Data set on point defects in crystals that contain selenium: maximum gap near the Fermi level, outward shift of the neighbours and maximum shift of a host atom

Listed below are 9 point defects in crystals that contain selenium and their maximum gap near the Fermi level, outward shift of the neighbours and maximum shift of a host atom, each computed in VASP with PBE+D3(BJ).

| crystal | crystal structure | defect | max. gap near the Fermi level (eV) | mean outward shift of neighbours (Å) | max. shift of a host atom (Å) |
|---|---|---|---|---|---|
| BiSeI | Pnma | I-on-Se antisite, cell of 24 atoms | 1.39 | 0.221 | 0.37 |
| ZrHfSeS3 | Pm | Se-on-S antisite (site 1 of 3), cell of 24 atoms | 0.49 | 0.034 | 0.04 |
| WSeS | P-3m1 | Se-on-S antisite, cell of 24 atoms | 0.74 | 0.026 | 0.03 |
| ZrHfSe4 | P-3m1 | Hf vacancy, +1.5% biaxial strain in the (0001) plane, cell of 23 atoms | 0.48 | -0.001 | 0.82 |
| SnSeS | P2_1/m | S-on-Sn antisite, cell of 24 atoms | 0.71 | -0.100 | 0.18 |
| W4TeSe7 | P3m1 | Se vacancy (site 7 of 7), cell of 35 atoms | 0.55 | -0.120 | 0.14 |
| Zr2SeS3 | P-3m1 | Zr vacancy (site 2 of 3), cell of 35 atoms | 0.37 | -0.249 | 1.04 |
| Ga6In2Se5S3 | P3m1 | Se vacancy (site 5 of 5), cell of 47 atoms | 0.49 | -0.341 | 0.34 |
| In2TeSe | R3m | Te vacancy, cell of 27 atoms | 0.46 | -0.429 | 0.51 |

The smallest maximum gap near the Fermi level was calculated for the Zr vacancy in Zr2SeS3, 0.37 eV, whereas the I-on-Se antisite in BiSeI reaches the largest maximum gap near the Fermi level in the set, 1.39 eV. When the crystals are compared in pairs, the one with the larger maximum gap near the Fermi level usually also has the larger outward shift of the neighbours. Compare the S-on-Sn antisite in SnSeS and the Se-on-S antisite in ZrHfSeS3: the maximum gap near the Fermi level is larger for the S-on-Sn antisite in SnSeS (0.71 eV against 0.49 eV), whereas the outward shift of the neighbours of the S-on-Sn antisite in SnSeS is smaller (-0.100 Å against 0.034 Å). This does not follow the tendency. Separating the 3 crystals that contain zirconium from the others gives mean maximum gaps near the Fermi level of 0.45 eV and 0.72 eV, respectively.